## Minimum optical phonon frequency, minimum direct gap, maximum zone-centre phonon frequency without LO shift and mean nearest-neighbour distance of crystals that contain titanium

The values of minimum optical phonon frequency, minimum direct gap, maximum zone-centre phonon frequency without LO shift and mean nearest-neighbour distance below were calculated, not measured. They cover 11 crystals that contain titanium and were obtained with AM05 in VASP.

| crystal | structure | min. optical phonon at Γ (cm⁻¹) | minimum direct gap (eV) | max. phonon at Γ, no LO shift (cm⁻¹) | mean nearest-neighbour distance (Å) |
|---|---|---|---|---|---|
| TiGe2SnO6 | P4/mmm | -246 | 1.9 | 807.46 | 2.09 |
| Sr2TiPbO6 | P4/mmm | -260 | 0.9 | 784.85 | 2.15 |
| Ti2Pt2SiGe | P-4m2 | 113 | 0.9 | 340.05 | 2.54 |
| TiO2 | P4_2/mnm | -54 | 1.8 | 788.89 | 1.95 |
| TiO2 | rutile | -35 | 1.8 | 788.28 | 1.95 |
| Ca2TiSnO6 | P4/mmm | -164 | 2.4 | 806.28 | 2.10 |
| Mg2ZrTiO6 | P4/mmm | -304 | 1.2 | 891.18 | 2.10 |
| TiSnPb2O6 | P4/mmm | -179 | 1.8 | 739.74 | 2.13 |
| TiSiO4 | F-43m | 22 | 4.3 | 1070.08 | 1.66 |
| MgTiO3 | P4mm | 93 | 3.2 | 825.68 | 1.87 |
| TiPdGe | half-Heusler | 207 | 1.5 | 249.30 | 2.55 |

The highest maximum zone-centre phonon frequency without LO shift belongs to TiSiO4. The lowest belongs to TiPdGe. On the whole, the maximum zone-centre phonon frequency without LO shift drops as the mean nearest-neighbour distance rises. Mg2ZrTiO6 and TiO2 (P4_2/mnm) go against the tendency. The mean nearest-neighbour distance is larger for Mg2ZrTiO6, at 2.10 Å against 1.95 Å. Its maximum zone-centre phonon frequency without LO shift is still higher, at 891.18 cm⁻¹ against 788.89 cm⁻¹. Ca2TiSnO6 likewise runs against the tendency when compared with TiO2 (rutile). The mean nearest-neighbour distance of Ca2TiSnO6 is 2.10 Å, which is larger than the 1.95 Å of TiO2 (rutile). Its maximum zone-centre phonon frequency without LO shift, however, is 806.28 cm⁻¹ and thus higher than 788.28 cm⁻¹. For the 3 crystals that contain germanium, the mean maximum zone-centre phonon frequency without LO shift is 465.60 cm⁻¹. For the rest it is 836.87 cm⁻¹. Imaginary phonon frequencies appear in the table with a negative sign. Where they occur, the structure is not stable in its present form. Whether all of these crystals can be made is not shown by the calculations. Some exist only on paper.